The following 6 elemental crystals were calculated with PBE in GPAW 26.7.0, and the table gives their Fermi velocity, degree of spin polarisation near the Fermi level, density of states near the Fermi level and net spin moment per atom. The crystal structures had been relaxed with PBEsol before these calculations.

```
crystal        mean Fermi velocity (×10⁵ m/s)  degree of spin polarisation (%)  DOS within 0.2 eV of the Fermi level (states/eV per atom)  net moment per atom (μB)
Ni (bcc)                                  2.8                             56.3                                                      1.625                       0.5
Ni (P6/mmm)                               1.6                             78.5                                                      1.948                       0.6
Ni (fcc)                                  2.9                             78.6                                                      1.586                       0.6
Ni (hcp)                                  2.2                             83.1                                                      1.956                       0.6
Co (P6_3/mmc)                             3.3                             63.8                                                      0.881                       1.6
Fe (bcc)                                  4.2                             45.8                                                      0.925                       2.1
```

In general, the density of states near the Fermi level is lower where the Fermi velocity is higher. The relation is a tendency, not a rule. The tendency does not hold for Ni (hcp) compared with Ni (P6/mmm). With a higher Fermi velocity (2.2 ×10⁵ m/s, against 1.6 ×10⁵ m/s for Ni (P6/mmm)), Ni (hcp) has a higher density of states near the Fermi level, 1.956 states/eV per atom against 1.948 states/eV per atom. Of the crystals listed, Fe has the highest Fermi velocity, at 4.2 ×10⁵ m/s, and Ni (P6/mmm) the lowest, at 1.6 ×10⁵ m/s.